In this round I calculated formation energy, density of states near the Fermi level and density for 13 crystals of three elements using VASP with PBEsol, and I list the values here. I list the mean atomic mass for reference. It comes from the chemical formula, not from the calculations.

```
crystal	formation energy (eV/atom)	DOS within 0.2 eV of the Fermi level (states/eV per atom)	density (g/cm³)	mean atomic mass (u)
Zr6NiGe2 (P-62m)	-0.62	1.067	7.263	83.48
CdCu4O5 (I-4m2)	-0.56	0.985	6.197	44.66
Fe3CoPt3 (Cm)	-0.10	0.973	14.778	115.96
RuPbO3 (Imma)	-1.05	0.742	9.798	71.25
Mn5Ni4Pt (P4/mmm)	-0.01	0.676	9.478	70.45
CuSiP2 (I-42d)	-0.14	0.531	3.636	38.39
Ga2GeTe4 (R-3m)	-0.06	0.524	6.651	103.21
Lu2Pd2Sn (P4/mbm)	-0.92	0.509	11.130	136.30
InNiAu (P3m1)	-0.08	0.507	12.949	123.49
NbAuP2 (R-3m)	-0.12	0.416	9.047	87.96
LiNbP2 (R-3m)	-0.60	0.402	4.130	40.45
SrCu2As2 (I4/mmm)	-0.53	0.392	6.546	72.91
ScAl2As3 (P-6m2)	-0.58	0.236	4.784	53.95
```

As far as I can see, the mean atomic mass tends to follow the density: where the density is higher, the mean atomic mass is usually higher too. The trend fails for RuPbO3 and Ga2GeTe4. RuPbO3 leads in density, 9.798 g/cm³ to 6.651 g/cm³, and yet its mean atomic mass of 71.25 u is lower than the 103.21 u of Ga2GeTe4. The volume per atom explains why Ga2GeTe4 is less dense than RuPbO3 even with heavier atoms. For Ga2GeTe4 it is 25.770 Å³, for RuPbO3 only 12.076 Å³. Density is the mean atomic mass divided by this volume, so the larger volume of Ga2GeTe4 decides the comparison. Of the crystals in the table, Fe3CoPt3 has the highest density (14.778 g/cm³) and CuSiP2 the lowest density (3.636 g/cm³).